Minimum optical phonon frequency and Young's modulus of crystals that contain niobium

The minimum optical phonon frequency and Young's modulus shown for these 7 crystals that contain niobium are calculated values, obtained with GFN1-xTB in tblite 0.8.0.

| crystal | structure | min. optical phonon at Γ (cm⁻¹) | Young's modulus (GPa) |
|---|---|---|---|
| NbRu11 | R32 | 103.6 | 342.8 |
| NbRu3O8 | Cmmm | -118.4 | 165.0 |
| NbW3SeS7 | Pm | 19.4 | 76.8 |
| NbW3Se2S6 | P3m1 | 10.8 | 68.3 |
| NbMo3Se8 | Pmm2 | 12.0 | 54.1 |
| Nb4Se3 | R-3m | 30.4 | 53.7 |
| NbSi3Ge3C | R3m | 56.1 | 40.9 |

The highest Young's modulus in the table belongs to NbRu11, at 342.8 GPa, and the lowest Young's modulus to NbSi3Ge3C, at 40.9 GPa. There is no obvious trend linking Young's modulus to minimum optical phonon frequency among these crystals. A mean Young's modulus of 63.2 GPa for the 4 crystals that contain selenium stands against 182.9 GPa for all the others.

Where the table lists a frequency below zero, the frequency is in fact imaginary. The structure in this form is therefore not stable.